The table lists the ionisation energy and minimum direct gap of 7 films with (110) faces that contain sulfur. All values were calculated with PBE in VASP.

```
crystal          crystal structure                     film  ionisation energy (eV)  minimum direct gap (eV)
TiS2(110)                   Pca2_1                   12.7 Å                     5.5                      0.6
PbSnS2(110)                 Pmc2_1                    8.9 Å                     4.8                      1.3
Ga2Ag2TeS3(110)                  –   8 Å, Te at the surface                     5.5                      1.7
SnS2(110)                     Pa-3                    4.5 Å                     6.1                      1.8
LiPS3(110)                    C2/m                   16.9 Å                     6.4                      2.0
Si7Se2S12(110)                   –  14 Å, Se at the surface                     6.3                      2.2
CaSO4(110)                   F-43m                    6.0 Å                     7.4                      5.1
```

There is a broad trend in the table. A larger minimum direct gap tends to go with a higher ionisation energy, though not in every case. PbSnS2(110) and TiS2(110) go against this. Although PbSnS2(110) has the larger minimum direct gap of the two (1.3 eV and 0.6 eV), its ionisation energy of 4.8 eV is lower than the 5.5 eV of TiS2(110).